**Calculated transverse speed of sound and Young's modulus of crystals of space group P2**

The table below lists the transverse speed of sound and Young's modulus of 12 crystals of space group P2, which I calculated with PET-OMat-S in UPET.

| crystal | transverse speed of sound (km/s) | Young's modulus (GPa) |
|---|---|---|
| Co3Ir4Ru | 3.1 | 375.12 |
| ZrTiVSi6 | 4.6 | 236.50 |
| HfMn3Fe3Ge6 | 3.1 | 204.36 |
| ZrTiSi2Ge2 | 3.8 | 198.19 |
| Li2MnFeO4 | 3.8 | 154.83 |
| Co2WMoO8 | 3.0 | 153.72 |
| MgCdW2O8 | 2.7 | 138.59 |
| HfTi2SnO8 | 2.8 | 123.96 |
| HfNbVMoO8 | 2.7 | 116.14 |
| CrMoSb4 | 2.2 | 86.82 |
| Ti2Al5Ag | 2.6 | 79.62 |
| Cd6TeSe3S2 | 1.8 | 51.16 |

Of the crystals in the table, Co3Ir4Ru has the highest Young's modulus (375.12 GPa) and Cd6TeSe3S2 the lowest (51.16 GPa). The transverse speed of sound and the Young's modulus mostly rise together in this table: a higher transverse speed of sound usually goes with a higher Young's modulus. The tendency does not hold for ZrTiSi2Ge2 and Co3Ir4Ru. The transverse speed of sound of ZrTiSi2Ge2 is higher (3.8 km/s, against 3.1 km/s for Co3Ir4Ru). Its Young's modulus is lower (198.19 GPa, against 375.12 GPa). Likewise, Li2MnFeO4 does not follow the trend when compared with HfMn3Fe3Ge6. With a transverse speed of sound of 3.8 km/s, Li2MnFeO4 exceeds the 3.1 km/s of HfMn3Fe3Ge6, while its Young's modulus (154.83 GPa) is lower than the 204.36 GPa found for HfMn3Fe3Ge6.